Using Quantum ESPRESSO with PBE, the formation energy and mean nearest-neighbour distance of 14 crystals that contain hafnium were calculated, and they are listed in the following table. The mean atomic mass in the table is not a calculated result but follows directly from the formula.

```
crystal,mean atomic mass (u),formation energy (eV/atom),mean nearest-neighbour distance (Å)
HfGeO4 (P-4m2),52.52,-2.32,1.96
HfTiO4 (P-4m2),48.39,-3.15,1.98
Hf3SnO8 (Amm2),65.18,-2.98,2.05
ZrHf3O8 (P-4m2),62.89,-3.47,2.07
Zr3HfO8 (I-42m),48.35,-3.42,2.08
Hf2N (rutile),123.66,-1.23,2.23
HfTa3C4 (Pmmm),96.17,-0.76,2.24
HfNbCN (P4/mmm),74.35,-1.14,2.25
HfPbO3 (cubic perovskite),86.74,-2.48,2.25
Zr2HfCN2 (C2),66.83,-1.53,2.28
Zr3Hf4C3N4 (I4mm),77.12,-1.46,2.29
Zr3HfC4 (Cmmm),62.53,-0.94,2.34
HfTaGaCo3 (P-6m2),100.99,-0.33,2.53
Hf4Ni7Ge6 (Im-3m),91.80,-0.57,2.54
```

The formation energy and the mean nearest-neighbour distance tend to rise together: a higher formation energy usually goes with a larger mean nearest-neighbour distance. HfGeO4 goes against this tendency: its formation energy is higher than that of Zr3HfO8 (-2.32 eV/atom against -3.42 eV/atom), yet its mean nearest-neighbour distance is smaller (1.96 Å against 2.08 Å). The 6 crystals that contain oxygen have a mean formation energy of -2.97 eV/atom, while the others have one of -0.99 eV/atom. Among these crystals, the formation energy is highest for HfTaGaCo3 (-0.33 eV/atom) and lowest for ZrHf3O8 (-3.47 eV/atom).